Minimum direct gaps for crystals of two elements

I calculated the minimum direct gaps of 14 crystals of two elements with vdW-DF-cx, using VASP 6.6.1, and put the results in the table below. I took the crystal structures from an earlier relaxation with PBEsol and did not relax them again. The mean atomic mass isn't a calculated result. It follows directly from the formula.

```
crystal  structure  minimum direct gap (eV)  mean atomic mass (u)
RhAs2       P2_1/c                      0.4                    84
SnO2        rutile                      1.0                    50
In2O3         R-3c                      1.3                    56
Ba5P4         Pnma                      1.0                    90
Cr2O3         R-3c                      1.5                    30
Bi2O3         R-3c                      2.5                    93
Cu2O         Pn-3m                      0.6                    48
NaF      rock salt                      6.6                    21
Al2O3         R-3c                      6.2                    20
Ga3Fe     P4_2/mnm                      0.6                    66
CdTe      wurtzite                      0.7                   120
SiO2        rutile                      5.5                    20
Sc2O3         R-3c                      4.3                    28
TiO2        P3_221                      3.5                    27
```

As a rough trend, the entries with a higher mean atomic mass have a smaller minimum direct gap. It doesn't hold for every pair. For Bi2O3 I get a mean atomic mass of 93 u and a minimum direct gap of 2.5 eV, for Cu2O a mean atomic mass of 48 u and a minimum direct gap of 0.6 eV, so Bi2O3 has the higher mean atomic mass but its minimum direct gap is larger. Of all the entries, NaF comes out with the largest minimum direct gap (6.6 eV), while the smallest minimum direct gap belongs to RhAs2 (0.4 eV).